Data memo: gap between filled and empty levels and maximum atomic spin moment of hydrogen interstitials

Calculations with PBE in Quantum ESPRESSO gave the gap between filled and empty levels and maximum atomic spin moment shown below for 9 hydrogen interstitials.

| crystal | crystal structure | defect | gap between filled and empty levels (eV) | max. spin moment of an atom (μB) |
|---|---|---|---|---|
| Al2GaN3 | Cm | H interstitial, cell of 25 atoms | 0.0 | 0.08 |
| HfTiO4 | P2_1/m | H interstitial, cell of 25 atoms | 0.0 | 0.24 |
| AlSb | zinc blende | H interstitial, cell of 33 atoms | 0.0 | 0.05 |
| Li6ZnO4 | P4_2/nmc | H interstitial, cell of 45 atoms | 0.2 | 0.08 |
| LiAgCl2 | Pmn2_1 | H interstitial, +0.5% biaxial strain in the (001) plane, cell of 33 atoms | 0.2 | 0.15 |
| CaS | I4/mmm | H interstitial, −1.5% biaxial strain in the (001) plane, cell of 33 atoms | 0.6 | 0.39 |
| RbMnF3 | cubic perovskite | H interstitial, cell of 31 atoms | 1.1 | 3.97 |
| Y2O3 | R-3c | H interstitial, cell of 31 atoms | 1.3 | 0.39 |
| CaClF | P6_3/mmc | H interstitial, cell of 25 atoms | 1.8 | 0.62 |

Crystals with a larger maximum atomic spin moment mostly have a larger gap between filled and empty levels as well. The tendency does not hold for the H interstitial in HfTiO4 and the H interstitial in Li6ZnO4. Although the H interstitial in HfTiO4 has the larger maximum atomic spin moment, 0.24 μB against 0.08 μB, its gap between filled and empty levels of 0.0 eV is smaller than the 0.2 eV of the H interstitial in Li6ZnO4.